## Table: band gap and volume per atom for crystals that contain nitrogen

The band gap and volume per atom of 12 crystals that contain nitrogen follow, all computed in GPAW with PBEsol+D3.

```
crystal,band gap (eV),volume per atom (Å³)
Ga3BN4 (P-43m),2.38,10.0
Al5GaN6 (P3m1),3.39,10.7
AlGa2N3 (Cm),2.48,11.3
Si2N2O (Cmc2_1),5.04,11.9
AlGaInN3 (P3m1),0.74,12.4
InAlN2 (Pmn2_1),1.08,12.6
AlGaIn2N4 (Pm),0.77,13.0
Ga4PN3 (P-43m),0.00,13.6
Ga4SbN3 (P-43m),0.00,15.1
InN (zinc blende),0.00,15.2
LaInN2 (P4/mmm),0.00,15.5
AlBAsN (P-6m2),0.57,16.0
```

Of all entries, Ga3BN4 shows the smallest volume per atom, 10.0 Å³, and AlBAsN the largest volume per atom, 16.0 Å³. Sorting by volume per atom roughly reverses the order by band gap: the larger the volume per atom, the smaller the band gap, on the whole.

Exceptions exist, among them Si2N2O and Ga3BN4. The volume per atom of Si2N2O is larger (11.9 Å³ versus 10.0 Å³), while its band gap is larger (5.04 eV versus 2.38 eV). The 7 crystals that contain gallium have a mean volume per atom of 12.3 Å³, the rest 14.2 Å³.